### Formation energy and lattice parameter c for crystals of space group I4/m that contain oxygen

Below are 8 crystals of space group I4/m that contain oxygen with their formation energy and lattice parameter c. All values are calculated: SevenNet-0+D3(BJ), run in SevenNet 0.13.0.

| crystal | formation energy (eV/atom) | c (Å) |
|---|---|---|
| Ba2AgSbO6 | -1.810 | 9.1984 |
| Ba2NbBiO6 | -2.545 | 8.7220 |
| Sr2NbBiO6 | -2.518 | 8.6299 |
| Sr2HfSnO6 | -2.966 | 8.2818 |
| Sr2TiPbO6 | -2.525 | 8.2730 |
| Sr2ZrTiO6 | -3.306 | 8.1519 |
| Sr2HfTiO6 | -3.391 | 8.0880 |
| Sr2TiSnO6 | -2.830 | 8.0802 |

The formation energy ranges from -3.391 eV/atom for Sr2HfTiO6 to -1.810 eV/atom for Ba2AgSbO6. A higher formation energy tends to go with a larger lattice parameter c, though not in every case. Compare Sr2TiSnO6 and Sr2ZrTiO6. The formation energy of Sr2TiSnO6 is higher (-2.830 eV/atom against -3.306 eV/atom), but its lattice parameter c, 8.0802 Å, is smaller than that of Sr2ZrTiO6, 8.1519 Å.